Volume per atom, density and band gap of crystals of space group F-43m that contain silver

Listed here are 8 crystals of space group F-43m that contain silver together with their volume per atom, density and band gap. The values were computed with r2SCAN+rVV10 in VASP 6.6.1. The column for mean atomic mass is obtained from the formula of each crystal and not from the calculations.

| crystal | mean atomic mass (u) | volume per atom (Å³) | density (g/cm³) | band gap (eV) |
|---|---|---|---|---|
| CsKLaAgCl6 | 63 | 31.811 | 3.296 | 3.85 |
| CsKScAgCl6 | 54 | 27.379 | 3.260 | 3.53 |
| TlAgGeF6 | 55 | 16.638 | 5.532 | 3.46 |
| CsKAgSbCl6 | 61 | 29.406 | 3.469 | 1.51 |
| TiCu4Ag | 68 | 13.061 | 8.686 | 0.00 |
| CsKAgAuCl6 | 69 | 26.109 | 4.385 | 0.00 |
| InCuAgPd | 98 | 15.867 | 10.273 | 0.00 |
| CuAgPdSn | 99 | 16.036 | 10.265 | 0.00 |

The data indicate that a lower density is usually found alongside a larger band gap. CsKLaAgCl6 and CsKScAgCl6 do not follow the tendency. The band gap is 3.85 eV for CsKLaAgCl6 and 3.53 eV for CsKScAgCl6, so larger for CsKLaAgCl6, while the density of CsKLaAgCl6 (3.296 g/cm³) is higher than that of CsKScAgCl6 (3.260 g/cm³). For the 3 entries that contain copper, the mean band gap comes to 0.00 eV. The rest of the table averages 2.47 eV.